# Computed density and lattice parameter a of crystals with the Heusler structure that contain silicon

Below are 13 crystals with the Heusler structure that contain silicon. For each one, the table shows the density and lattice parameter a that come out of our PET-OMat-S calculations in UPET 0.3.1.

```
crystal  density (g/cm³)  a (Å)
V2FeSi             6.185  5.843
BeCo2Si            6.689  5.359
TiFe2Si            6.783  5.685
MnNi2Si            7.257  5.682
MnFe2Si            7.447  5.579
MnCo2Si            7.474  5.631
Ni2AgSi            8.352  5.862
TaNbSi2            8.698  6.317
MnRh2Si            8.989  5.976
CrRu2Si            9.055  5.916
FeRu2Si            9.217  5.907
Ru2ReSi           12.409  6.063
VOs2Si            14.282  5.979
```

TaNbSi2 has the largest lattice parameter a in the table, 6.317 Å, and BeCo2Si has the smallest, 5.359 Å. Lattice parameter a and density tend to move together here: a larger lattice parameter a usually comes with a higher density.

Not every pair follows it. V2FeSi has a lattice parameter a of 5.843 Å and MnFe2Si one of 5.579 Å, but the density of V2FeSi is 6.185 g/cm³, which is lower than the 7.447 g/cm³ of MnFe2Si. The lattice parameter a doesn't separate MnRh2Si from VOs2Si (5.976 Å against 5.979 Å), but the density does: 8.989 g/cm³ against 14.282 g/cm³.